### Table of defect formation energy and maximum gap near the Fermi level for fluorine interstitials

GPAW was used with PBEsol for all entries. The table holds defect formation energy and maximum gap near the Fermi level. It covers 12 fluorine interstitials.

```
crystal,crystal structure,defect,defect formation energy (eV),max. gap near the Fermi level (eV)
C,diamond,"F interstitial, cell of 55 atoms",12.229,3.1
Rb4TiPtF12,P-3m1,"F interstitial, cell of 37 atoms",0.902,2.6
CaF2,I4/mmm,"F interstitial, +1.5% biaxial strain in the (001) plane, cell of 25 atoms",6.969,7.0
Hf3TiO8,I-42m,"F interstitial, cell of 25 atoms",0.798,2.0
GeSn3O8,Pmmm,"F interstitial, cell of 25 atoms",1.109,0.9
ScNb2InO8,P2,"F interstitial, cell of 25 atoms",0.609,1.8
GaAlAs2,R3m,"F interstitial, cell of 29 atoms",-2.385,0.8
TiO2,P4_2/mnm,"F interstitial, cell of 25 atoms",1.077,0.9
Hf2SiGeO8,I-4,"F interstitial, cell of 25 atoms",1.848,3.7
Si3Ge,R3m,"F interstitial, cell of 33 atoms",-1.544,0.5
SiC,wurtzite,"F interstitial, cell of 49 atoms",1.947,2.1
MgHgTeSe,R3m,"F interstitial, cell of 29 atoms",-3.414,0.5
```

A larger maximum gap near the Fermi level mostly goes with a higher defect formation energy. The link is not strict. Not every pair fits. The F interstitial in Hf3TiO8 has the larger maximum gap near the Fermi level, 2.0 eV compared with 0.9 eV for the F interstitial in GeSn3O8. Its defect formation energy, 0.798 eV, is lower than the 1.109 eV of the F interstitial in GeSn3O8. The top value of the defect formation energy belongs to the F interstitial in C: 12.229 eV. The bottom value belongs to the F interstitial in MgHgTeSe: -3.414 eV. Defects are treated as neutral. Any atom added or removed is exchanged with its pure element.